### Calculated surface energy and mean nearest-neighbour distance of films that contain tantalum

In the table that follows, 9 films that contain tantalum are listed together with their surface energy and mean nearest-neighbour distance, as calculated with MACE-MPA-0 in MACE 0.3.16.

| crystal | crystal structure | film | surface energy (J/m²) | mean nearest-neighbour distance (Å) |
|---|---|---|---|---|
| Ta8Pd(100) | I4/mmm | 19.3 Å | 2.776 | 2.825 |
| Ta4V(010) | Fmmm | 9.2 Å | 2.170 | 2.741 |
| HfTa2Si6(001) | C222 | 6.6 Å | 1.946 | 2.606 |
| TaNbAsP(010) | Imm2 | 6.8 Å | 2.103 | 2.526 |
| Ta2Be(101) | I4/mcm | 9.4 Å | 2.431 | 2.479 |
| TiTa2C3(001) | Immm | 18.8 Å | 3.177 | 2.180 |
| TaNbC2(11-20) | R-3m | 7.8 Å | 2.628 | 2.165 |
| TaNbC(11-20) | P3m1 | 6.2 Å | 2.905 | 2.108 |
| LaTaO4(010) | Cmc2_1 | 7.5 Å | 0.680 | 2.037 |

The values of the mean nearest-neighbour distance extend from 2.037 Å, obtained for LaTaO4(010), up to 2.825 Å, obtained for Ta8Pd(100). When the entries are compared, no systematic connection is found between the surface energy and the mean nearest-neighbour distance.